## Calculated density and volume per atom of crystals of space group P2_1/m

Calculations with PBE in VASP give the density and volume per atom of the 10 crystals of space group P2_1/m collected in the table. Note the difference in kind: the mean atomic mass comes from the formula, not from the calculations.

\begin{tabular}{lrrr}
\hline
crystal & density (g/cm³) & volume per atom (Å³) & mean atomic mass (u) \\
\hline
MgS & 2.619 & 17.87 & 28.2 \\
P & 3.506 & 14.67 & 31.0 \\
RbHO & 3.136 & 18.09 & 34.2 \\
ScS & 3.590 & 17.81 & 38.5 \\
Cu2Mo & 9.005 & 13.71 & 74.3 \\
Sr & 2.616 & 55.62 & 87.6 \\
Ge2Sb2Se & 5.548 & 28.00 & 93.6 \\
InSb & 6.842 & 28.71 & 118.3 \\
Sn & 7.058 & 27.93 & 118.7 \\
Ba & 3.576 & 63.77 & 137.3 \\
\hline
\end{tabular}

Crystals with a larger volume per atom mostly have a higher mean atomic mass as well. Not every pair fits, however. For MgS and Cu2Mo the volume per atom is 17.87 Å³ and 13.71 Å³, and the mean atomic mass is 28.2 u and 74.3 u, so the larger volume per atom here goes with the lower mean atomic mass. Looking down the column for volume per atom, we find the largest value for Ba (63.77 Å³) and the smallest for Cu2Mo (13.71 Å³). With PBE, volumes usually come out slightly too large, and densities correspondingly slightly too low.